For 16 crystals that contain selenium, shortest interatomic distance and volume per atom were computed. The method was PBEsol, and the program was the unnamed code. The table shows the results.

```json
[
  {"crystal": "CdIn2Se4", "structure": "P-42m", "shortest distance (Å)": 2.61, "volume per atom (Å³)": 28.23},
  {"crystal": "WSe2", "structure": "2H-MoS2 type", "shortest distance (Å)": 2.51, "volume per atom (Å³)": 18.70},
  {"crystal": "InAgSe2", "structure": "chalcopyrite", "shortest distance (Å)": 2.61, "volume per atom (Å³)": 27.29},
  {"crystal": "SnSe2", "structure": "rutile", "shortest distance (Å)": 2.67, "volume per atom (Å³)": 27.40},
  {"crystal": "GaAgSe2", "structure": "chalcopyrite", "shortest distance (Å)": 2.43, "volume per atom (Å³)": 24.29},
  {"crystal": "Ta4GaSe8", "structure": "F-43m", "shortest distance (Å)": 2.43, "volume per atom (Å³)": 21.24},
  {"crystal": "CdGa2Se4", "structure": "I-4", "shortest distance (Å)": 2.42, "volume per atom (Å³)": 25.25},
  {"crystal": "Li2Se", "structure": "antifluorite", "shortest distance (Å)": 2.57, "volume per atom (Å³)": 17.51},
  {"crystal": "Cu2Se", "structure": "F-43m", "shortest distance (Å)": 2.46, "volume per atom (Å³)": 15.37},
  {"crystal": "CdSe", "structure": "zinc blende", "shortest distance (Å)": 2.63, "volume per atom (Å³)": 28.12},
  {"crystal": "GeSe2", "structure": "P2_1/c", "shortest distance (Å)": 2.41, "volume per atom (Å³)": 22.85},
  {"crystal": "Bi2Se3", "structure": "tetradymite", "shortest distance (Å)": 2.83, "volume per atom (Å³)": 26.61},
  {"crystal": "InSe", "structure": "P6_3/mmc", "shortest distance (Å)": 2.62, "volume per atom (Å³)": 27.59},
  {"crystal": "InMo3Se3", "structure": "P6_3/m", "shortest distance (Å)": 2.59, "volume per atom (Å³)": 21.29},
  {"crystal": "La3Se4", "structure": "I-43d", "shortest distance (Å)": 3.04, "volume per atom (Å³)": 25.60},
  {"crystal": "Cs2Se", "structure": "Pnma", "shortest distance (Å)": 3.47, "volume per atom (Å³)": 42.48}
]
```

Cs2Se has the largest shortest interatomic distance in the table, 3.47 Å. The smallest shortest interatomic distance belongs to GeSe2, with 2.41 Å. Crystals with a larger volume per atom mostly have a larger shortest interatomic distance as well. CdIn2Se4 and La3Se4 break the trend. The volume per atom is larger for CdIn2Se4 (28.23 Å³) than for La3Se4 (25.60 Å³). The shortest interatomic distance is smaller for CdIn2Se4 (2.61 Å) than for La3Se4 (3.04 Å).